This table contains 9 crystals with the Heusler structure with their Debye temperature, linear thermal expansion coefficient at 300 K and elastic constant C11, calculated with PET-OMAD-S in UPET.

```
crystal  elastic Debye temperature (K)  linear thermal expansion at 300 K (×10⁻⁶/K)  C11 (GPa)
LiIn2Pt                         211.56                                           17        106
LuInPd2                         211.46                                           17        136
LiAl2Rh                         463.06                                           12        148
ScAlPd2                         288.27                                           14        162
ScNi2Sn                         356.83                                           15        177
AlGaCo2                         497.20                                           11        247
VInFe2                          421.57                                           10        305
VGaFe2                          549.37                                            9        363
VAlFe2                          635.05                                            8        394
```

A larger linear thermal expansion coefficient at 300 K mostly goes with a lower Debye temperature. The tendency does not hold for LiAl2Rh compared with VInFe2. Although LiAl2Rh has the larger linear thermal expansion coefficient at 300 K (12 ×10⁻⁶/K, against 10 ×10⁻⁶/K for VInFe2), its Debye temperature of 463.06 K is higher than the 421.57 K of VInFe2.